## Table of crystals of space group P3m1 that contain selenium with their band gap, elastic constant C33 and elastic constant C12

The following table collects calculated band gap, elastic constant C33 and elastic constant C12 for 11 crystals of space group P3m1 that contain selenium. We obtain them with PBE in VASP. The band gaps here come from PBE, which usually gives smaller values than measurements do.

```json
[
  {"crystal": "ZnHgSe2", "band gap (eV)": 0.00, "C33 (GPa)": 91, "C12 (GPa)": 36.7},
  {"crystal": "Hg3TeSeS", "band gap (eV)": 0.00, "C33 (GPa)": 70, "C12 (GPa)": 30.8},
  {"crystal": "Hg4Te3Se", "band gap (eV)": 0.00, "C33 (GPa)": 64, "C12 (GPa)": 29.9},
  {"crystal": "MgHg2Te2Se", "band gap (eV)": 0.00, "C33 (GPa)": 60, "C12 (GPa)": 28.3},
  {"crystal": "CdHg2Te2Se", "band gap (eV)": 0.00, "C33 (GPa)": 63, "C12 (GPa)": 29.1},
  {"crystal": "GeSn2Te2Se", "band gap (eV)": 0.38, "C33 (GPa)": 37, "C12 (GPa)": 19.7},
  {"crystal": "Zn3Te2Se", "band gap (eV)": 0.54, "C33 (GPa)": 90, "C12 (GPa)": 30.9},
  {"crystal": "Pb6TeSe5", "band gap (eV)": 0.91, "C33 (GPa)": 93, "C12 (GPa)": 44.0},
  {"crystal": "Mg2Cd2TeSe3", "band gap (eV)": 0.92, "C33 (GPa)": 69, "C12 (GPa)": 34.2},
  {"crystal": "Mg3Cd3Se5S", "band gap (eV)": 1.12, "C33 (GPa)": 74, "C12 (GPa)": 38.4},
  {"crystal": "Pb2SeS", "band gap (eV)": 1.27, "C33 (GPa)": 49, "C12 (GPa)": 49.3}
]
```

As a rule, the elastic constant C12 is higher where the band gap is larger. The tendency does not hold for GeSn2Te2Se and ZnHgSe2. Although GeSn2Te2Se has a larger band gap (0.38 eV against 0.00 eV), its elastic constant C12 is lower than that of ZnHgSe2 (19.7 GPa against 36.7 GPa). Splitting the table, we find a mean band gap of 0.00 eV for the 5 crystals that contain mercury and of 0.86 eV for all others.